The table below lists the maximum atomic spin moment and maximum gap near the Fermi level of 11 point defects in crystals that contain beryllium, as calculated with PBE in VASP.

```
crystal     crystal structure                                                                                              defect  max. spin moment of an atom (μB)  max. gap near the Fermi level (eV)
ZnBeO2                  I-42d                                                                          Cu-doped, cell of 32 atoms                               0.6                               1.312
Zn3BeO4                    Cm                                                                                            8.33% Cu                               0.6                               0.633
ZnBe3O4                  Amm2                                                                           N-doped, cell of 32 atoms                               0.5                               2.819
ZnBeS2                   P3m1  Be-on-S antisite (next to 3 Be and 1 Zn), −3% biaxial strain in the (0001) plane, cell of 36 atoms                               0.4                               0.757
BeBr2                  P3_121                                                                          Au-doped, cell of 27 atoms                               0.3                               3.088
BeS               zinc blende                                                                                             3.7% As                               0.3                               2.360
Be4TeO7                 F-43m                                                                        Be vacancy, cell of 47 atoms                               0.2                               1.232
CsBe2BO3F2                R32                                                                          Si-doped, cell of 36 atoms                               0.2                               2.396
Y3BePS4                 P-43m                                                                          Si-doped, cell of 36 atoms                               0.1                               1.147
Be2SiGeAs4                I-4                                                                        As vacancy, cell of 31 atoms                               0.1                               0.264
BaBe3O4                 P-62c                                                                           F-doped, cell of 64 atoms                               0.1                               3.508
```

The maximum gap near the Fermi level ranges from 0.264 eV for the As vacancy in Be2SiGeAs4 to 3.508 eV for F-doped BaBe3O4. In this table, the maximum gap near the Fermi level and the maximum atomic spin moment show no clear relation to each other.